Crystals of space group Fmm2, calculated mean nearest-neighbour distance and minimum direct gap

For 6 crystals of space group Fmm2, the table lists mean nearest-neighbour distance and minimum direct gap as calculated at the LDA level in SIESTA 5.4.2. The mean atomic mass needs no calculation. I derived it from the formula of each crystal.

```
crystal	mean nearest-neighbour distance (Å)	minimum direct gap (eV)	mean atomic mass (u)
BN	1.45	4.4	12
AlB2N3	1.51	3.3	15
ScB2N3	1.54	1.9	18
InB2N3	1.56	2.8	30
TiZnCu2Se2S2	2.29	0.6	58
Li2ZnGeSe2S2	2.32	1.2	47
```

I find the largest value of minimum direct gap for BN, 4.4 eV, and the smallest for TiZnCu2Se2S2, 0.6 eV. On the whole, the minimum direct gap falls as the mean atomic mass rises, though not for every pair. InB2N3 goes against this. Its mean atomic mass is higher than that of ScB2N3 (30 u against 18 u), yet its minimum direct gap is larger (2.8 eV against 1.9 eV).